Below are 10 crystals of space group P2 that contain oxygen with their lattice parameter c, volume per atom and lattice parameter b, all computed at the PBEsol level using SIESTA.

| crystal | c (Å) | volume per atom (Å³) | b (Å) |
|---|---|---|---|
| Li6BiAsO8 | 5.1621 | 9.61 | 6.124 |
| Li6NbAsO8 | 5.1227 | 9.03 | 5.942 |
| ZnCdW2O8 | 4.9973 | 11.78 | 5.834 |
| TaNbIn2O8 | 5.1601 | 12.18 | 5.813 |
| YTaNbAlO8 | 5.0524 | 11.39 | 5.613 |
| Hf2TiNbO8 | 5.7805 | 13.07 | 5.561 |
| Hf2TiMoO8 | 5.7361 | 12.91 | 5.557 |
| YScTa2O8 | 5.1633 | 11.88 | 5.554 |
| LaYTaNbO8 | 5.3782 | 12.84 | 5.549 |
| SiGe2PbO8 | 4.9310 | 10.10 | 5.444 |

On the whole, entries whose volume per atom is larger also show a larger lattice parameter c. ZnCdW2O8 runs against this trend: its volume per atom is larger than that of Li6BiAsO8 (11.78 Å³ against 9.61 Å³), yet its lattice parameter c, at 4.9973 Å, is smaller than the 5.1621 Å of Li6BiAsO8. Likewise, the lattice parameter c of SiGe2PbO8 is smaller than that of Li6NbAsO8 (4.9310 Å against 5.1227 Å), even though SiGe2PbO8 has the larger volume per atom, 10.10 Å³ compared with 9.03 Å³. The largest volume per atom in the table belongs to Hf2TiNbO8 (13.07 Å³), the smallest to Li6NbAsO8 (9.03 Å³).